Crystals that contain sulfur: minimum direct gaps

This exercise uses 8 crystals that contain sulfur. Their minimum direct gaps come from calculations with B1WC in VASP. Structure relaxation was done earlier, with HSE06. The mean atomic mass is not a calculated result. It follows from the formula.

| crystal | structure | minimum direct gap (eV) | mean atomic mass (u) |
|---|---|---|---|
| LiGaS2 | I-42d | 4.1 | 35.2 |
| YCuS2 | R-3m | 3.6 | 54.1 |
| AlCuS2 | R-3m | 3.3 | 38.7 |
| AlAgS2 | I-42d | 3.0 | 49.7 |
| ZrSiS4 | I4_1/amd | 2.8 | 41.3 |
| SnS2 | Fd-3m | 2.3 | 60.9 |
| MgPb2S3 | Immm | 2.0 | 89.1 |
| MgSn2S3 | Immm | 1.3 | 59.7 |

Crystals with a higher mean atomic mass mostly have a smaller minimum direct gap. The trend has exceptions. One is YCuS2. Its mean atomic mass is 54.1 u, above the 41.3 u of ZrSiS4. But its minimum direct gap, 3.6 eV, is larger than the 2.8 eV of ZrSiS4. LiGaS2 has the largest minimum direct gap in the table, 4.1 eV. The smallest minimum direct gap belongs to MgSn2S3, with 1.3 eV.